**Results for crystals that contain cobalt: mean nearest-neighbour distance and density**

This table holds calculated mean nearest-neighbour distance and density for 12 crystals that contain cobalt. The calculations used PET-OMat-S and were run in UPET 0.3.1. The mean atomic mass column is derived from the formulas, not from the calculations.

| crystal | mean nearest-neighbour distance (Å) | mean atomic mass (u) | density (g/cm³) |
|---|---|---|---|
| FeCoPdPt (Pmmm) | 2.6745 | 104.1 | 12.683 |
| Co2NiPd (Pmm2) | 2.5098 | 70.7 | 9.711 |
| CoNiGe2 (Pmn2_1) | 2.3462 | 65.7 | 8.115 |
| Co4Ni5Cu3 (Pmm2) | 2.4784 | 60.0 | 9.007 |
| Co2Ni3 (Immm) | 2.4572 | 58.8 | 9.058 |
| Fe3Co2Ni (Cmmm) | 2.4562 | 57.3 | 8.319 |
| Co2SiGe (Pmc2_1) | 2.3098 | 54.6 | 7.251 |
| AlCoGe (P4/nmm) | 2.4331 | 52.8 | 5.834 |
| AlInCo6N2 (P4/mmm) | 2.0431 | 52.3 | 7.998 |
| Al3GaCo4 (Im-3m) | 2.4750 | 48.3 | 6.872 |
| AlCo2 (P-3m1) | 2.4411 | 48.3 | 6.997 |
| MgCdCo2O4 (Pm) | 2.0175 | 39.8 | 4.948 |

Of the crystals in the table, FeCoPdPt has the largest mean nearest-neighbour distance, at 2.6745 Å, and MgCdCo2O4 has the smallest mean nearest-neighbour distance, at 2.0175 Å. Crystals with a higher density mostly have a larger mean nearest-neighbour distance as well. Against this trend, CoNiGe2 has a mean nearest-neighbour distance of 2.3462 Å, which is smaller than the 2.4750 Å of Al3GaCo4, although its density of 8.115 g/cm³ is higher than the 6.872 g/cm³ of Al3GaCo4.